We calculated the density of states near the Fermi level and Fermi velocity of 6 crystals that contain silver with LDA (VWN), using FLEUR. The results are shown in the table below. The crystal structures used here were relaxed beforehand with a different method, PBE. Unlike the other columns, the mean atomic mass needs no calculation of this kind. We can work it out from the formula alone.

| crystal | structure | DOS within 0.2 eV of the Fermi level (states/eV per atom) | mean atomic mass (u) | mean Fermi velocity (×10⁵ m/s) |
|---|---|---|---|---|
| AgAu2Sn | F-43m | 0.26 | 155.1 | 9.628 |
| Ag3Mo | Fm-3m | 1.22 | 104.9 | 1.703 |
| TiCu2Ag | F-43m | 0.88 | 70.7 | 3.056 |
| MgAg | CsCl type | 0.29 | 66.1 | 12.645 |
| Al2CuAg | Heusler | 0.41 | 56.3 | 9.543 |
| TiAl2Ag | Heusler | 0.90 | 52.4 | 2.777 |

In this table, a higher density of states near the Fermi level mostly comes with a lower Fermi velocity. We should read this as a tendency, since not every pair of crystals follows it. One exception is given by MgAg and AgAu2Sn, with values of density of states near the Fermi level of 0.29 states/eV per atom and 0.26 states/eV per atom and values of Fermi velocity of 12.645 ×10⁵ m/s and 9.628 ×10⁵ m/s. Here the crystal with the higher density of states near the Fermi level, MgAg, has the higher Fermi velocity.